For 17 films with (100) faces, the mean nearest-neighbour distance and surface energy were calculated with PET-OMat-S using UPET, and the results are collected below.

```
crystal,crystal structure,film,mean nearest-neighbour distance (Å),surface energy (J/m²)
LiBeAs(100),P4/nmm,7.5 Å,2.349,0.595
ZrGa3(100),I4/mmm,7.8 Å,2.747,1.388
AlGaNi4Re2(100),C2/m,3.5 Å,2.388,2.120
ZrTi5N6(100),C2/m,13.0 Å,2.104,1.351
GeSn(100),C2/m,5.4 Å,2.797,0.284
Ga2O3(100),C2/m,11.9 Å,1.888,0.447
TaW5(100),P2/m,8.2 Å,2.628,3.657
SrAg2As2(100),P4/nmm,8.8 Å,2.781,0.614
Al3As2P(100),I-4m2,7.9 Å,2.405,0.748
Sr2ZnAsP(100),Cmc2_1,4.2 Å,2.626,0.707
InAlN2(100),Pna2_1,8.6 Å,1.907,1.584
Ni4Pt3(100),C2/m,16.0 Å,2.513,2.456
AlInBAs3(100),Imm2,3.8 Å,2.275,0.436
HfTiN(100),Cmmm,7.0 Å,2.119,1.903
In3SbP2(100),Imm2,8.7 Å,2.610,0.442
RuB2(100),Pmmn,10.0 Å,1.894,2.386
AlNiPtAs(100),Pmn2_1,3.7 Å,2.407,0.948
```

In this table, the mean nearest-neighbour distance and the surface energy show no clear relation. Take AlGaNi4Re2(100) and Al3As2P(100): their mean nearest-neighbour distance hardly differs (2.388 Å versus 2.405 Å), yet their surface energy is 2.120 J/m² and 0.748 J/m².